Crystals of space group P-4m2 that contain lead: elastic constant C11 and Young's modulus

The numbers below are calculated, not measured. They give elastic constant C11 and Young's modulus for 7 crystals of space group P-4m2 that contain lead, from PET-OMat-S runs in UPET.

```
crystal      C11 (GPa)  Young's modulus (GPa)
Ni3Pt3Pb2        202.6                    124
MnAl2RePb2       142.2                    103
Ge3Pb             79.4                     60
Ge2SnPb           76.7                     58
Y2MnFePb2         88.5                     56
Ca2SnPb3Sb2       48.4                     30
Ca2Pb3Sb3         48.9                     18
```

Young's modulus and elastic constant C11 tend to go together. Where the Young's modulus is higher, the elastic constant C11 is usually higher too. Ge3Pb and Y2MnFePb2 go against this. Ge3Pb has the higher Young's modulus of the two (60 GPa against 56 GPa), but its elastic constant C11 is lower: 79.4 GPa against 88.5 GPa. The Young's modulus ranges from 18 GPa for Ca2Pb3Sb3 to 124 GPa for Ni3Pt3Pb2.